Films that contain lithium and their surface energy and electron affinity

The table below lists the surface energy and electron affinity of 20 films that contain lithium, calculated with r2SCAN in the unnamed plane-wave code.

| crystal | crystal structure | film | surface energy (J/m²) | electron affinity (eV) |
|---|---|---|---|---|
| LiNbO2(11-20) | P6_3/mmc | 7.2 Å | 2.4 | 2.5 |
| Li2SiO3(110) | Cmc2_1 | 13.7 Å | 1.7 | 2.0 |
| Li2O(311) | antifluorite | 13.8 Å | 1.7 | 1.2 |
| LiGeBO4(100) | I-4 | 4.5 Å | 1.5 | 4.6 |
| LiSiNO(100) | Pca2_1 | 5.2 Å | 1.5 | 2.0 |
| LiNbO3(11-20) | R3c | 10.3 Å | 1.2 | 3.7 |
| CaLi2SiO4(100) | I-42m | 12.6 Å | 1.2 | 2.7 |
| Li2TaNbO6(11-20) | R-3 | 10.3 Å | 1.2 | 3.6 |
| Li2NbBiO6(11-20) | R-3 | 10.4 Å | 1.1 | 6.0 |
| LiF(110) | rock salt | 7.2 Å | 0.9 | 0.6 |
| Li4HN(001) | I4_1/a | 4.9 Å | 0.8 | 1.2 |
| Li2GeO3(100) | Cmc2_1 | 14.5 Å | 0.7 | 2.0 |
| LiCl(110) | rock salt | 14.3 Å | 0.4 | 1.1 |
| LiCu2F5(001) | Cmcm | 9.7 Å | 0.4 | 7.0 |
| NaLiCl2(11-20) | R-3m | 11.3 Å | 0.3 | 1.2 |
| LiAgCl2(10-10) | R-3m | 8.6 Å | 0.3 | 3.7 |
| LiCuS(101) | P4_2/mmc | 6.4 Å | 0.3 | 2.3 |
| Li2HIO(001) | Pnma | 6.5 Å | 0.2 | 1.7 |
| LiCuBrCl(11-20) | P3m1 | 5.8 Å | 0.1 | 2.6 |
| Li3AlGa2Se3S3(010) | Cm | 11.0 Å | 0.1 | 3.5 |

Sorting by surface energy does not sort the crystals by electron affinity in any clear way, so the two seem unrelated in this table. Averaged over the 4 crystals that contain niobium, the electron affinity is 4.0 eV. The remaining crystals average 2.5 eV.